# Computed values of density, effective electron mass and mean nearest-neighbour distance for crystals that contain germanium

This table gives calculated values of the density, effective electron mass and mean nearest-neighbour distance for 9 crystals that contain germanium, with every calculation done in CP2K at the PBE level. With PBE, the volumes generally come out slightly larger than measured, and the densities correspondingly slightly lower.

| crystal | structure | density (g/cm³) | electron mass (mₑ) | mean nearest-neighbour distance (Å) |
|---|---|---|---|---|
| MgGeAs2 | I-42d | 4.0 | 0.05 | 2.5258 |
| GeO2 | C222_1 | 3.4 | 0.50 | 1.7578 |
| YScSiGeO7 | P1 | 4.0 | 0.56 | 1.7818 |
| CdSiGeSnO7 | P1 | 5.2 | 0.28 | 1.7781 |
| SiGe2SnO8 | Cmmm | 5.7 | 0.21 | 1.8826 |
| Si5Ge3 | Amm2 | 3.4 | 0.34 | 2.3938 |
| Si5GeN8 | Pm | 3.5 | 0.46 | 1.7515 |
| MgZnGe4O10 | Amm2 | 5.0 | 0.23 | 1.8941 |
| ZrZn2Cu4GeS8 | Amm2 | 4.2 | 0.16 | 2.3261 |

Of all the crystals in the table, MgGeAs2 has the largest mean nearest-neighbour distance at 2.5258 Å, while Si5GeN8 has the smallest mean nearest-neighbour distance at 1.7515 Å. In most cases, the crystals with a larger effective electron mass are the ones whose mean nearest-neighbour distance is smaller, so the two properties tend to change in opposite directions. When Si5Ge3 and SiGe2SnO8 are compared, the tendency is reversed: Si5Ge3 has the larger effective electron mass, 0.34 mₑ against 0.21 mₑ, yet its mean nearest-neighbour distance is larger, 2.3938 Å against 1.8826 Å.